# Volume per atom, maximum atomic spin moment, band gap on the k-point mesh and formation energy across crystals that contain manganese

Below are PBE+U values of volume per atom, maximum atomic spin moment, band gap on the k-point mesh and formation energy for 8 crystals that contain manganese, obtained with VASP. Zero stands for any gap under 0.1 eV.

| crystal | volume per atom (Å³) | max. spin moment of an atom (μB) | gap on the k-point mesh (eV) | formation energy (eV/atom) |
|---|---|---|---|---|
| MnCd2O4 (I4_1/acd) | 11.9 | 3.14 | 0.20 | -1.49 |
| Li2Mn3O6 (P-1) | 10.3 | 3.83 | 1.26 | -2.08 |
| LiMn2F7 (C2/c) | 12.2 | 3.87 | 1.65 | -2.87 |
| Ba3MnSb2O9 (C2/c) | 15.2 | 4.59 | 1.74 | -2.58 |
| Mn2BiSb3O8 (Ama2) | 17.4 | 4.60 | 1.60 | -1.82 |
| Na2MnP2O7 (Imma) | 15.8 | 4.62 | 2.93 | -2.56 |
| MnAg2Se2O8 (C2/c) | 14.9 | 4.63 | 1.00 | -1.15 |
| BaGdMn4O7 (Cmc2_1) | 15.4 | 6.83 | 0.00 | -2.46 |

Among these crystals, Mn2BiSb3O8 shows the largest volume per atom and Li2Mn3O6 the smallest, with 17.4 Å³ and 10.3 Å³. A larger volume per atom tends to go with a larger maximum atomic spin moment. An exception is Mn2BiSb3O8: its volume per atom is larger than that of MnAg2Se2O8 (17.4 Å³ against 14.9 Å³), yet its maximum atomic spin moment is smaller (4.60 μB against 4.63 μB). Ba3MnSb2O9 and BaGdMn4O7 match closely in volume per atom, at 15.2 Å³ and 15.4 Å³, yet their maximum atomic spin moments are 4.59 μB and 6.83 μB.

These calculations leave open whether all crystals can be made, and some are known only on paper.